### Sheets that contain iodine: band gap, ionisation energy and electron affinity

In this experiment the band gap, ionisation energy and electron affinity of 6 sheets that contain iodine were computed with r2SCAN+D3(BJ), and VASP was used for all runs. The table collects the results. Structural relaxation was not part of these runs. It had been done before, with PBE+D3(BJ).

| crystal | form | band gap (eV) | ionisation energy (eV) | electron affinity (eV) |
|---|---|---|---|---|
| SnPb3I8 | single layer | 2.56 | 6.2 | 3.6 |
| NdIO | single layer | 1.64 | 6.5 | 4.9 |
| PbI2 | 4 layers | 2.70 | 6.4 | 3.7 |
| MgI2 | 2 layers | 4.20 | 6.7 | 2.5 |
| CdGeI6 | single layer | 0.55 | 6.3 | 5.8 |
| BiSbI6 | 2 layers | 2.49 | 6.4 | 3.9 |

In the electron affinity column, the top value is found for CdGeI6 and the bottom value for MgI2, 5.8 eV and 2.5 eV respectively. In most pairs of crystals, the one with the larger electron affinity has the smaller band gap. The electron affinity of PbI2 is larger than that of SnPb3I8, 3.7 eV compared with 3.6 eV, and still its band gap is larger: 2.70 eV for PbI2, 2.56 eV for SnPb3I8.